# A look at the work function and density of states near the Fermi level of films that contain silicon

Using SIESTA and PW91, I worked out the work function and density of states near the Fermi level of 15 films that contain silicon. The results are gathered in the table. I used crystal structures that had already been relaxed with PBEsol.

```
crystal          crystal structure    film  work function (eV)  DOS within 0.2 eV of the Fermi level (states/eV per atom)
PdPtSiGe(010)               Pmc2_1  12.2 Å                4.18                                                       0.38
CoNi2Si6(100)                 Immm   5.7 Å                4.84                                                       0.57
NbIrSi(100)                   Pnma   9.6 Å                4.61                                                       0.50
HfCo2Si2(100)               I4/mmm   5.5 Å                4.31                                                       1.02
ZrWSi(010)                    Ima2   9.4 Å                3.08                                                       0.84
TaSi2(0001)                 P6_422   8.7 Å                4.04                                                       0.73
CoNiSi2(001)                  P2_1  13.3 Å                4.63                                                       0.47
SrAl2Si2(10-11)              P-3m1   9.7 Å                3.26                                                       0.06
Pd2SiGe(100)                  P2_1   9.9 Å                4.46                                                       0.34
TiSi(100)                     Pnma   9.7 Å                2.69                                                       0.54
ScCuSi(10-10)                P-62m  21.9 Å                2.83                                                       0.24
CaZrCo4Si4(010)               C2/m   3.8 Å                4.01                                                       1.07
PtIrSiGe(100)               Pmn2_1   5.4 Å                4.66                                                       0.41
HfTiSi2(010)                Pmc2_1  10.2 Å                3.67                                                       0.68
WMoSi3Ge(110)                 P4mm   6.8 Å                4.20                                                       0.66
```

- Of all the crystals in the table, CaZrCo4Si4(010) has the highest density of states near the Fermi level, 1.07 states/eV per atom. The lowest density of states near the Fermi level, 0.06 states/eV per atom, belongs to SrAl2Si2(10-11).
- I looked for a link between the density of states near the Fermi level and the work function in these crystals and did not find a clear one.
- If I separate the 4 crystals that contain cobalt from the others, their mean density of states near the Fermi level comes to 0.78 states/eV per atom, compared with 0.49 states/eV per atom.